**Calculated density, mean nearest-neighbour distance and formation energy for crystals of space group P-4**

Calculations with MACE-MPA-0, performed in MACE, provide the density, mean nearest-neighbour distance and formation energy of the 9 crystals of space group P-4 tabulated below.

| crystal | density (g/cm³) | mean nearest-neighbour distance (Å) | formation energy (eV/atom) |
|---|---|---|---|
| Al3Ga3In2N8 | 5.4 | 1.9567 | −0.690 |
| Al5Ga3N8 | 4.3 | 1.9140 | −1.106 |
| Ba2Ca2Hf3TiO12 | 6.9 | 2.1606 | −3.421 |
| MgCdSi2As2P2 | 3.7 | 2.3902 | −0.268 |
| La2Y2ScAl3O12 | 5.7 | 2.0109 | −3.460 |
| ScGaN2O8 | 3.0 | 1.4776 | −1.038 |
| Al4Ga3InN8 | 4.9 | 1.9327 | −0.902 |
| MgGeAsP | 3.5 | 2.4435 | −0.287 |
| SrCa3Hf2Sn2O12 | 6.2 | 2.1545 | −2.942 |

The crystals MgCdSi2As2P2 and La2Y2ScAl3O12 mark the two ends of the range in formation energy, with −0.268 eV/atom and −3.460 eV/atom, respectively. The data suggest an inverse link between density and formation energy, in the sense that a lower formation energy is mostly found together with a higher density. Against this tendency, Al3Ga3In2N8 has a higher density than Al5Ga3N8 (5.4 g/cm³ and 4.3 g/cm³) but a higher formation energy (−0.690 eV/atom and −1.106 eV/atom).